**Effective electron mass, density and Debye temperature of crystals of three elements from calculation**

We calculated the effective electron mass, density and Debye temperature of 8 crystals of three elements with PBE as implemented in GPAW 26.7.0, and the table that follows reports the values obtained.

| crystal | structure | electron mass (mₑ) | density (g/cm³) | elastic Debye temperature (K) |
|---|---|---|---|---|
| LiAlS2 | I-42d | 0.44 | 2.01 | 407.70 |
| Li2BrCl | P4/mmm | 0.40 | 2.82 | 313.46 |
| NaYF4 | R-3m | 0.57 | 3.63 | 382.25 |
| NaAgCl2 | P4/mmm | 0.31 | 3.74 | 205.65 |
| Al2SbAs | R3m | 0.08 | 3.89 | 323.24 |
| CaGa2Se4 | I-4 | 0.24 | 4.22 | 172.01 |
| RuAsP | Pmn2_1 | 0.76 | 7.19 | 533.19 |
| RuOsAs4 | P2/m | 0.34 | 9.47 | 439.26 |

A general tendency emerges from the data, in that a larger effective electron mass is usually found in crystals with a higher Debye temperature. Not all crystals follow the trend, as Al2SbAs and NaAgCl2 show. The Debye temperature is higher for Al2SbAs (323.24 K versus 205.65 K), but the effective electron mass of Al2SbAs, 0.08 mₑ, is smaller than that of NaAgCl2, 0.31 mₑ. At the upper end of the Debye temperature values stands RuAsP with 533.19 K, and at the lower end stands CaGa2Se4 with 172.01 K. If only the 3 crystals that contain arsenic are considered, the average Debye temperature is 431.90 K, whereas the other crystals give an average of 296.21 K.